**Densities of states near the Fermi level across crystals of space group P6/mmm**

Here are 6 crystals of space group P6/mmm with their densities of states near the Fermi level. These values come from revTPSS calculations run in VASP. The crystal structures were relaxed beforehand with PBEsol, not with the method used for these values. The mean atomic mass column needs no calculation at all, since the formula fixes it.

\begin{tabular}{lrr}
\hline
crystal & mean atomic mass (u) & DOS within 0.2 eV of the Fermi level (states/eV per atom) \\
\hline
TaW2B6 & 68 & 0.4 \\
LaNi5 & 72 & 0.9 \\
YRu3Si2 & 75 & 0.9 \\
TaMo2B6 & 49 & 0.5 \\
TaMn2B6 & 40 & 0.3 \\
LuNi5 & 78 & 0.9 \\
\hline
\end{tabular}

If you take the 3 entries that contain boron, their density of states near the Fermi level averages 0.4 states/eV per atom. For the others the average is 0.9 states/eV per atom. On the whole, density of states near the Fermi level and mean atomic mass rise together here. Where the density of states near the Fermi level is higher, the mean atomic mass is usually higher as well. Compare TaMo2B6 with TaW2B6. Although TaMo2B6 has the higher density of states near the Fermi level, 0.5 states/eV per atom against 0.4 states/eV per atom, its mean atomic mass of 49 u is lower than that of TaW2B6, 68 u.